Volume per atom, elastic constant C44, transverse speed of sound and entropy at 298 K of crystals of space group I-4: calculated values

Please find below the volume per atom, elastic constant C44, transverse speed of sound and entropy at 298 K of 11 crystals of space group I-4, which I calculated with PET-OMAD-S in UPET.

<table>
<tr><th>crystal</th><th>volume per atom (Å³)</th><th>C44 (GPa)</th><th>transverse speed of sound (km/s)</th><th>entropy at 298 K (J/(K·mol of atoms))</th></tr>
<tr><td>ZnGa2S4</td><td>20.4</td><td>43</td><td>2.814</td><td>29</td></tr>
<tr><td>BeSO4</td><td>11.9</td><td>42</td><td>3.848</td><td>13</td></tr>
<tr><td>ZnGa2Se4</td><td>23.5</td><td>37</td><td>2.264</td><td>36</td></tr>
<tr><td>Al2HgS4</td><td>22.1</td><td>31</td><td>2.345</td><td>29</td></tr>
<tr><td>Ga2HgSe4</td><td>25.3</td><td>28</td><td>1.776</td><td>40</td></tr>
<tr><td>ZnGa2Te4</td><td>29.5</td><td>28</td><td>1.895</td><td>42</td></tr>
<tr><td>Ba2WMoO8</td><td>16.5</td><td>27</td><td>2.070</td><td>26</td></tr>
<tr><td>AlInHgSe4</td><td>27.1</td><td>25</td><td>1.704</td><td>40</td></tr>
<tr><td>ZnIn2Se4</td><td>26.5</td><td>25</td><td>1.807</td><td>40</td></tr>
<tr><td>In2CdTe4</td><td>34.4</td><td>20</td><td>1.523</td><td>47</td></tr>
<tr><td>LiIn2AgTe4</td><td>32.7</td><td>19</td><td>1.609</td><td>44</td></tr>
</table>

The highest elastic constant C44 belongs to ZnGa2S4 (43 GPa), and the lowest elastic constant C44 to LiIn2AgTe4 (19 GPa). The transverse speed of sound and the elastic constant C44 tend to rise together: crystals with a higher transverse speed of sound mostly show a higher elastic constant C44. An exception can be seen in Ba2WMoO8, whose transverse speed of sound (2.070 km/s) is higher than that of Ga2HgSe4 (1.776 km/s), while its elastic constant C44 (27 GPa) is lower than that of Ga2HgSe4 (28 GPa). Averaged over the 3 crystals that contain sulfur, the elastic constant C44 is 39 GPa. For the remaining crystals it is 26 GPa. The elastic constant C44 decreases steadily down the group in the series ZnGa2S4 43 GPa, ZnGa2Se4 37 GPa, ZnGa2Te4 28 GPa.